The table below lists the minimum direct gaps of 12 crystals of space group Cm, as calculated with PBE+D3(BJ) in VASP 6.6.1. The mean atomic mass is given for reference. It is determined by the formula rather than by the calculations.

```
crystal      minimum direct gap (eV)  mean atomic mass (u)
Si2AsP                          0.76                 40.52
SiGeP2                          0.38                 40.67
SiGe5P6                         0.47                 48.09
Sn3SeS5                         1.09                 66.16
WMo3Se3S5                       1.39                 72.41
Ga3Te2Se                        0.66                 90.56
W2Mo2Se7S                       1.23                 95.37
Sb3AsTe3Se3                     0.26                105.99
W4Te3S5                         1.00                106.54
WTeS                            1.36                114.50
WMoTe3S                         0.96                115.77
BiSbTe2Se                       0.20                132.98
```

The minimum direct gap ranges from 0.20 eV for BiSbTe2Se to 1.39 eV for WMo3Se3S5. In this table, the minimum direct gap and the mean atomic mass show no clear relation to each other. The mean minimum direct gap is 1.17 eV among the 6 crystals that contain sulfur and 0.46 eV among the rest.